Here are the electron affinity and band gap I calculated for 6 films that contain zinc, using PBE as implemented in SIESTA 5.4.2.

```
crystal,crystal structure,film,electron affinity (eV),band gap (eV)
MgZn4S5(11-20),R3m,5.8 Å,3.039,2.998
ZnS(110),–,"10 Å, S at the surface",3.449,2.554
MgZnO2(100),Ama2,11.5 Å,3.498,1.898
ZnTe(10-10),wurtzite,15.1 Å,3.745,1.542
CdZnS2(11-20),R3m,9.9 Å,3.859,2.042
MgZnCdO3(11-20),P3m1,9.4 Å,3.947,0.856
```

MgZn4S5(11-20) comes out with the largest band gap in the table (2.998 eV), and MgZnCdO3(11-20) with the smallest band gap (0.856 eV). The band gap tends to move opposite to the electron affinity, in the sense that crystals whose electron affinity is larger mostly have a smaller band gap. An example that does not follow the pattern is CdZnS2(11-20), whose electron affinity of 3.859 eV exceeds the 3.498 eV of MgZnO2(100), while the band gap of CdZnS2(11-20) (2.042 eV) is larger than that of MgZnO2(100) (1.898 eV). Among the crystals that contain sulfur, of which there are 3, the mean band gap comes to 2.531 eV. The other crystals have a mean of 1.432 eV.